We calculated the distance to the site's neighbours and change in volume per atom of 11 point defects in crystals that contain zirconium with MACE-MPA-0 in MACE, and the results are listed below.

| crystal | crystal structure | defect | mean distance to neighbours (Å) | change in volume (%) |
|---|---|---|---|---|
| Zr2CS | P6_3/mmc | 25% Cl | 2.86 | 1.137 |
| ZrTiSi2 | Pm | 12.5% Ta | 2.72 | 0.114 |
| BaZrO3 | P4/mmm | 16.7% Cl, +1.5% biaxial strain in the (001) plane | 2.41 | 2.728 |
| ZrHfN2 | P4/mmm | 6.25% Pb, +1% biaxial strain in the (001) plane | 2.37 | 0.580 |
| ZrHf2TiN4 | C2/m | O-doped, cell of 32 atoms | 2.35 | 0.256 |
| Zr5CN4 | R-3m | 20% Hf | 2.29 | -1.028 |
| Zr3Si3N8 | R3 | S-doped, cell of 28 atoms | 2.25 | 6.731 |
| Zr2HfTiN2 | Amm2 | O-doped, cell of 24 atoms | 2.24 | 0.070 |
| ZrNbC2 | R-3m | W-doped, cell of 28 atoms | 2.23 | -0.858 |
| ZrSiO4 | I4_1/amd | W-doped, cell of 48 atoms | 2.16 | -1.030 |
| ZrO2 | P2_1/c | Ti-doped, cell of 24 atoms | 2.14 | -1.677 |

If you sort the crystals by change in volume per atom, the distance to the site's neighbours generally climbs along with it, if not at every single step. Not every crystal fits, though. S-doped Zr3Si3N8 has a larger change in volume per atom than ZrTiSi2 with 12.5% Ta (6.731 % against 0.114 %), yet a smaller distance to the site's neighbours (2.25 Å against 2.72 Å).